Calculated maximum atomic spin moment and volume per atom for crystals that contain manganese

Below you'll find maximum atomic spin moment and volume per atom of 18 crystals that contain manganese, as calculated with PBE in VASP 6.6.1. Mean atomic masses are taken from the formulas rather than calculated.

| crystal | structure | max. spin moment of an atom (μB) | mean atomic mass (u) | volume per atom (Å³) |
|---|---|---|---|---|
| ZrMnO3 | R3c | 4.3 | 38.83 | 12.3 |
| MnTl2CoCl6 | P-3m1 | 4.3 | 73.53 | 26.3 |
| MnBiO3 | R3 | 4.2 | 62.38 | 12.6 |
| BaMnSb | Pnma | 3.8 | 104.68 | 28.6 |
| MnNiPdPt | Pmmm | 3.7 | 103.78 | 13.9 |
| Ca4Mn5P5 | Amm2 | 3.5 | 42.13 | 18.3 |
| MnNiAs | Pnma | 3.3 | 62.85 | 13.4 |
| Mn2Cd2N | Cmmm | 3.0 | 69.74 | 15.5 |
| La2Lu4Mn23 | Imm2 | 2.8 | 77.29 | 14.9 |
| MnFe2Ni3 | Pmma | 2.7 | 57.12 | 11.4 |
| La2MnRuSi2 | P-4m2 | 2.4 | 81.67 | 21.2 |
| ScMn11W | Cm | 1.7 | 64.09 | 12.3 |
| Zr3MnNi2Ge6 | Immm | 1.6 | 73.48 | 15.8 |
| ZrMnCr | Amm2 | 1.1 | 66.05 | 14.8 |
| Hf9Mn3MoP | P6_3/mmc | 1.1 | 135.58 | 18.6 |
| TaMnSi4 | C2/m | 0.8 | 58.04 | 13.3 |
| MnGa12W2 | Cm | 0.0 | 83.95 | 16.2 |
| Nb4Mn5Ni3 | P-6m2 | 0.0 | 68.53 | 13.1 |

By and large, the mean atomic mass is higher for crystals whose volume per atom is larger. Compare Ca4Mn5P5 with Nb4Mn5Ni3: Ca4Mn5P5 has the larger volume per atom, 18.3 Å³ against 13.1 Å³, while its mean atomic mass of 42.13 u is lower than the 68.53 u of Nb4Mn5Ni3. The largest volume per atom in the table belongs to BaMnSb at 28.6 Å³, and the smallest to MnFe2Ni3 at 11.4 Å³. With volume per atom values of 18.3 Å³ and 18.6 Å³, Ca4Mn5P5 and Hf9Mn3MoP are nearly matched, whereas their mean atomic mass comes out at 42.13 u and 135.58 u.